This table contains 11 crystals that contain molybdenum. Their net spin moments per atom were computed in FLEUR with PBEsol. Relaxation of the crystal structures was carried out earlier with PBE. The values of mean atomic mass were obtained from the formula, not from the calculations.

```
crystal              mean atomic mass (u)  net moment per atom (μB)
Ti3CoRuMo (P4mm)                     66.6                      0.04
Al6WMo (C2/m)                        55.2                      0.10
CrMo3N4 (P2/m)                       49.5                      0.00
Au7Mo (Im-3m)                       184.3                      0.44
RbIn2MoF6 (Fm-3m)                    52.5                      0.30
Zn12WMo (R-3m)                       76.0                      0.00
MnMo3N4 (P2/m)                       49.9                      0.16
FeMo3 (Fm-3m)                        85.9                      0.51
MoSO (half-Heusler)                  48.0                      0.67
Ba2FeMoO6 (Fm-3m)                    52.2                      0.40
FeMo3N4 (P2/m)                       50.0                      0.33
```

The mean atomic mass of CrMo3N4, 49.5 u, is close to that of FeMo3N4, 50.0 u. The net spin moment per atom, however, is 0.00 μB for CrMo3N4 and 0.33 μB for FeMo3N4. The values show no evident connection between the mean atomic mass and the net spin moment per atom.

It is not shown by calculations of this kind whether all of these crystals can be made, and some of them exist only on paper.